The table below lists the mean nearest-neighbour distance, density, maximum zone-centre phonon frequency without LO shift and minimum optical phonon frequency of 9 crystals that contain tellurium, all calculated with SevenNet-0 in SevenNet.

| crystal | mean nearest-neighbour distance (Å) | density (g/cm³) | max. phonon at Γ, no LO shift (cm⁻¹) | min. optical phonon at Γ (cm⁻¹) |
|---|---|---|---|---|
| ZnHgTeSe (Pmm2) | 2.6234 | 6.524 | 157.2 | 34.3 |
| Cd5Te4Se (R3m) | 2.8141 | 5.445 | 161.7 | 19.4 |
| LuScTe2 (R-3m) | 2.9571 | 7.401 | 192.2 | 75.6 |
| Zn3TeS2 (P3m1) | 2.4111 | 4.633 | 282.4 | 47.2 |
| TiPbTeO2 (P4/mmm) | 2.3580 | 7.439 | 314.0 | -498.9 |
| ZnBeHg2Te4 (Pmm2) | 2.6152 | 6.625 | 407.4 | 23.7 |
| Ni3TeO6 (R3) | 1.9894 | 6.177 | 605.9 | 143.8 |
| K2TiTeO6 (Amm2) | 2.0549 | 4.494 | 682.6 | 128.7 |
| MoTe2O9 (Cmmm) | 1.9267 | 4.536 | 849.9 | -284.5 |

LuScTe2 has the largest mean nearest-neighbour distance in the table at 2.9571 Å, and MoTe2O9 the smallest at 1.9267 Å. There is a rough inverse trend. A larger mean nearest-neighbour distance usually comes with a lower maximum zone-centre phonon frequency without LO shift. This does not hold for LuScTe2 and ZnHgTeSe, though: the mean nearest-neighbour distance of LuScTe2 is larger (2.9571 Å compared with 2.6234 Å), yet its maximum zone-centre phonon frequency without LO shift is higher than that of ZnHgTeSe (192.2 cm⁻¹ compared with 157.2 cm⁻¹). Heads-up on the table: negative phonon frequencies here mean imaginary ones. A structure that has them is not stable in this form.